The table below lists 10 crystals that contain aluminium with their band gap and electronic permittivity. All values were calculated with r2SCAN+D4 in the unnamed code.

| crystal | structure | band gap (eV) | electronic relative permittivity |
|---|---|---|---|
| AlAgSiTe2Se2 | C2 | 1.979 | 7.35 |
| InAlN2 | P-4m2 | 1.573 | 5.63 |
| AlGaTeS2 | Cc | 2.406 | 5.60 |
| Zn2AlAgS4 | I-42m | 2.471 | 5.42 |
| MgAlGaSe4 | I-4 | 2.968 | 5.40 |
| Zn2AlAgS3O | Cm | 1.619 | 5.31 |
| Al2TeS2 | I4_1md | 3.113 | 5.17 |
| Al3InN4 | P-43m | 3.059 | 4.86 |
| LiAlSe2 | I-42d | 3.511 | 4.59 |
| AlN | zinc blende | 3.947 | 4.24 |

Crystals with a larger band gap tend to have a lower electronic permittivity, though not in every case. The tendency does not hold for AlGaTeS2 and Zn2AlAgS3O. The band gap of AlGaTeS2 is 2.406 eV and that of Zn2AlAgS3O is 1.619 eV, but the electronic permittivity of AlGaTeS2 (5.60) is higher than that of Zn2AlAgS3O (5.31).

The mean band gap is 2.023 eV for the 3 crystals that contain silver and 2.940 eV for all others. The band gap ranges from 1.573 eV for InAlN2 up to 3.947 eV for AlN.